Calculations with r2SCAN+D3(BJ), run in VASP 6.6.1, provide the minimum direct gaps of the 18 crystals of four elements below. A separate method, PBE+D3(BJ), supplies the relaxed crystal structures used here. The formula gives the mean atomic mass directly. It is not an outcome of the calculations.

| crystal | structure | minimum direct gap (eV) | mean atomic mass (u) |
|---|---|---|---|
| Na2SnH6O6 | R-3 | 4.2 | 17.78 |
| MgZnH4O4 | P2/m | 3.8 | 15.77 |
| Li2CuBr2Cl | P3m1 | 2.8 | 45.45 |
| ZnBeTeSe | Pmm2 | 1.8 | 70.24 |
| Al3Ga5Se6S2 | P3m1 | 1.5 | 60.47 |
| Ga2B4P3N3 | Amm2 | 1.4 | 26.47 |
| CuBiPCl | P3m1 | 1.3 | 84.74 |
| GaBPN | P-6m2 | 1.1 | 31.38 |
| CuBiSbCl | P3m1 | 1.0 | 107.43 |
| GaInSeS | P6_3mc | 1.0 | 73.89 |
| SnPbSbP | R3m | 1.0 | 119.66 |
| GaIn3Se3S | P3m1 | 0.9 | 85.39 |
| AlSb2AsP2 | Cm | 0.6 | 67.90 |
| Bi3SbTe3Se3 | Pm | 0.6 | 136.84 |
| ZnPbSeS | P3m1 | 0.5 | 95.90 |
| Bi2TeSeS | R3m | 0.4 | 131.32 |
| Bi2Sb2Te3Se3 | Cm | 0.3 | 128.12 |
| CdSnSbP | R3m | 0.3 | 95.96 |

Crystals with a higher mean atomic mass tend to have a smaller minimum direct gap, though not in every case. ZnBeTeSe runs against this trend. Its mean atomic mass is higher than that of GaBPN (70.24 u against 31.38 u), yet its minimum direct gap is larger (1.8 eV against 1.1 eV). A mean minimum direct gap of 0.6 eV holds for the 6 crystals that contain antimony, against 1.7 eV for the rest.

Calculations of this kind do not show whether all of these crystals can be made. Some of them exist only on paper.